**Computed effective hole mass, transverse speed of sound and static permittivity, crystals of space group P-3m1**

The table lists the effective hole mass, transverse speed of sound and static permittivity of 12 crystals of space group P-3m1, calculated with PBEsol in VASP.

<table>
<tr><th>crystal</th><th>hole mass (mₑ)</th><th>transverse speed of sound (km/s)</th><th>static relative permittivity</th></tr>
<tr><td>Sr2MgS3</td><td>0.5</td><td>3.094</td><td>13.3</td></tr>
<tr><td>Ca2MgSe3</td><td>0.4</td><td>2.956</td><td>13.5</td></tr>
<tr><td>SrCa2As2</td><td>0.5</td><td>2.470</td><td>14.6</td></tr>
<tr><td>La2SeO2</td><td>1.0</td><td>2.819</td><td>16.3</td></tr>
<tr><td>SrCaO2</td><td>1.0</td><td>3.921</td><td>17.7</td></tr>
<tr><td>Sr3SeO2</td><td>0.6</td><td>2.907</td><td>19.9</td></tr>
<tr><td>Cs3P2Cl9</td><td>0.9</td><td>1.578</td><td>21.2</td></tr>
<tr><td>LaScAl2O6</td><td>1.7</td><td>3.852</td><td>21.7</td></tr>
<tr><td>Mg2SnS3</td><td>0.4</td><td>3.277</td><td>35.7</td></tr>
<tr><td>Lu2InN3</td><td>0.4</td><td>3.192</td><td>42.7</td></tr>
<tr><td>Sc2InN3</td><td>0.4</td><td>4.611</td><td>44.9</td></tr>
<tr><td>YBiO3</td><td>0.9</td><td>2.227</td><td>48.2</td></tr>
</table>

Of these, YBiO3 has the highest static permittivity (48.2) and Sr2MgS3 the lowest static permittivity (13.3). In this table, transverse speed of sound and static permittivity show no clear relation. Split the table: 4 crystals contain strontium, with a mean static permittivity of 16.4. The others average 30.5.